For 8 crystals that contain potassium, band gap, shear modulus and elastic constant C44 were calculated with PBEsol using SIESTA 5.4.2. The results are tabulated below.

```
crystal          structure  band gap (eV)  shear modulus (GPa)  C44 (GPa)
K2TaNbO6             Fm-3m          1.667                127.6       99.5
KMgF3     cubic perovskite          6.945                 49.3       48.8
KCrS2                 R-3m          1.026                 38.7       39.7
KH               rock salt          3.229                 11.4       10.5
K2PtCl6              Fm-3m          1.528                 10.0       11.6
K2Se          antifluorite          2.254                  9.7        8.5
K2Te          antifluorite          2.316                  7.6        6.9
KNaI2                 R-3m          3.764                  7.6       11.9
```

The band gap varies without clear regard to the shear modulus. The band gap is largest for KMgF3, at 6.945 eV, and smallest for KCrS2, at 1.026 eV.